## Calculated density and volume per atom of crystals of space group P3m1

For 13 crystals of space group P3m1 I ran Stillinger-Weber calculations in LAMMPS. The table shows the resulting density and volume per atom. The average atomic mass is fixed by the formula, so it doesn't depend on the calculations.

```
crystal	density (g/cm³)	mean atomic mass (u)	volume per atom (Å³)
HgZnTe2	7.006	130.3	30.882
Cd2HgS3	5.790	86.9	24.933
Zn2Hg2SeS3	6.345	88.4	23.131
Zn7CdTe2S6	4.646	63.6	22.732
Zn3Te2Se	5.552	88.4	26.434
Zn5HgSe6	5.870	83.4	23.604
Zn3CdTe2S2	5.177	78.5	25.173
Zn5HgTe6	6.126	107.8	29.211
Zn5Cd3S8	4.434	57.5	21.546
Zn5HgS6	4.830	60.0	20.624
Zn5HgTeS5	5.141	67.9	21.950
Cd3TeSe2	5.807	103.8	29.681
Cd3Se2S	5.464	87.9	26.706
```

Of all the entries, HgZnTe2 comes out with the largest volume per atom (30.882 Å³), while the smallest volume per atom belongs to Zn5HgS6 (20.624 Å³). In general, the mean atomic mass and the volume per atom go up together here. Where the mean atomic mass is higher, the volume per atom tends to be larger too. One case that doesn't fit is Zn2Hg2SeS3 compared with Zn3CdTe2S2. The mean atomic mass of Zn2Hg2SeS3 is 88.4 u and that of Zn3CdTe2S2 is 78.5 u, but the volume per atom of Zn2Hg2SeS3 (23.131 Å³) is smaller than the 25.173 Å³ of Zn3CdTe2S2.